Listed here are density and mean nearest-neighbour distance for 8 crystals that contain selenium. They were obtained from calculations with MACE at the MACE-MPA-0 level.

```json
[
  {"crystal": "K2Se (antifluorite)", "density (g/cm³)": 2.25, "mean nearest-neighbour distance (Å)": 3.352},
  {"crystal": "SnPb2Se3 (Pmmm)", "density (g/cm³)": 8.13, "mean nearest-neighbour distance (Å)": 3.219},
  {"crystal": "BiSb3Te4Se2 (Imm2)", "density (g/cm³)": 6.69, "mean nearest-neighbour distance (Å)": 3.040},
  {"crystal": "Zr2HfTiSe8 (C222)", "density (g/cm³)": 5.39, "mean nearest-neighbour distance (Å)": 2.605},
  {"crystal": "NaGa2AgSe4 (I-4)", "density (g/cm³)": 4.56, "mean nearest-neighbour distance (Å)": 2.528},
  {"crystal": "RuSe2 (Pa-3)", "density (g/cm³)": 7.89, "mean nearest-neighbour distance (Å)": 2.502},
  {"crystal": "Mg3Zn3TeSe3S2 (Pm)", "density (g/cm³)": 3.83, "mean nearest-neighbour distance (Å)": 2.477},
  {"crystal": "VSbSe2O2 (Cmmm)", "density (g/cm³)": 5.58, "mean nearest-neighbour distance (Å)": 2.185}
]
```

The largest mean nearest-neighbour distance in the table belongs to K2Se (3.352 Å), the smallest to VSbSe2O2 (2.185 Å). No clear relation between the mean nearest-neighbour distance and the density is apparent in this table. With almost equal mean nearest-neighbour distances, 2.502 Å for RuSe2 and 2.477 Å for Mg3Zn3TeSe3S2, the two crystals differ clearly in density, at 7.89 g/cm³ and 3.83 g/cm³.